**Table of electronic permittivity, static permittivity and density for a set of crystals of space group Pna2_1**

The table below lists the electronic permittivity, static permittivity and density of 6 crystals of space group Pna2_1, all calculated with PBEsol in the unnamed code.

```
crystal  electronic relative permittivity  static relative permittivity  density (g/cm³)
CdP2                               10.032                          11.6             4.23
NbSbO4                              6.373                          66.8             5.74
ScAlN2                              5.968                          13.7             3.49
LiInS2                              5.091                           8.0             3.43
NaInS2                              4.545                           7.5             3.14
MgSiN2                              4.422                           8.8             3.13
```

Sorting the table by density shows that the electronic permittivity mostly increases along with it, in the sense that a higher density tends to go with a higher electronic permittivity. An exception to this trend shows up with NbSbO4 and CdP2. Although NbSbO4 has the higher density of the two (5.74 g/cm³ against 4.23 g/cm³), its electronic permittivity is lower, at 6.373 against 10.032.